**A computational survey of density, elastic constant C44, elastic constant C13 and elastic constant C33 in crystals that contain lithium**

We report the density, elastic constant C44, elastic constant C13 and elastic constant C33 of 8 crystals that contain lithium, calculated at the PBE level with Quantum ESPRESSO.

| crystal | structure | density (g/cm³) | C44 (GPa) | C13 (GPa) | C33 (GPa) |
|---|---|---|---|---|---|
| LiTaO3 | R3c | 7.2 | 87.5 | 77.64 | 261 |
| LiAgO | P4/mmm | 5.9 | 19.0 | 37.09 | 321 |
| Li2SnN2 | P-3m1 | 5.2 | 87.1 | 46.62 | 180 |
| Li4PbSe2I2 | P4/mmm | 4.2 | 8.6 | 14.65 | 34 |
| CsLiTeO4 | I-4 | 3.7 | 8.4 | 13.70 | 33 |
| LiYF4 | R-3m | 3.6 | 25.4 | 26.31 | 53 |
| LiBr | wurtzite | 2.8 | 6.7 | 13.83 | 30 |
| Li3As | P6/mmm | 1.8 | 2.1 | −0.13 | 72 |

On the whole, the data show a positive tendency, with a higher elastic constant C13 mostly found alongside a higher density. One exception is LiAgO relative to Li2SnN2. The density is 5.9 g/cm³ for LiAgO and 5.2 g/cm³ for Li2SnN2, but the elastic constant C13 of LiAgO, 37.09 GPa, is lower than the 46.62 GPa of Li2SnN2. The density is highest for LiTaO3, at 7.2 g/cm³, and lowest for Li3As, at 1.8 g/cm³. The 3 crystals that contain oxygen have a mean density of 5.6 g/cm³, compared with 3.5 g/cm³ for the remainder.